**Density of states near the Fermi level, degree of spin polarisation near the Fermi level and net spin moment per atom of crystals of space group P4/mmm**

For 9 crystals of space group P4/mmm, the table gives the density of states near the Fermi level, degree of spin polarisation near the Fermi level and net spin moment per atom as calculated with LDA in SIESTA. The geometries used here were relaxed with PBEsol beforehand. Mean atomic mass is fixed by the formula and is not a result of the calculations.

```
crystal    DOS within 0.2 eV of the Fermi level (states/eV per atom)  mean atomic mass (u)  degree of spin polarisation (%)  net moment per atom (μB)
MnAl2Ni3                                                       0.567                 47.50                            20.54                      0.69
MnFeNi5Pd                                                      0.847                 63.83                            25.66                      1.14
RuSnPb2O6                                                      0.395                 73.02                            12.55                      0.10
Ca2MnZnO6                                                      0.752                 29.65                            63.84                      0.17
FeCo7                                                          1.253                 58.55                            49.22                      1.66
CuAg2Rh                                                        0.885                 95.55                            18.15                      0.07
Fe4Co3Ni                                                       1.065                 57.36                            72.57                      2.06
Sr2TaRuO6                                                      0.345                 55.33                            13.80                      0.08
MnFeNi6                                                        0.834                 57.87                            23.35                      1.17
```

A higher degree of spin polarisation near the Fermi level tends to go with a larger net spin moment per atom. One exception is Ca2MnZnO6 compared with MnFeNi6: a higher degree of spin polarisation near the Fermi level (63.84 % against 23.35 %), but a smaller net spin moment per atom (0.17 μB against 1.17 μB).

A further exception: with 18.15 % against 12.55 %, CuAg2Rh has a higher degree of spin polarisation near the Fermi level than RuSnPb2O6, yet a smaller net spin moment per atom (0.07 μB against 0.10 μB). The degree of spin polarisation near the Fermi level ranges from 12.55 % for RuSnPb2O6 to 72.57 % for Fe4Co3Ni.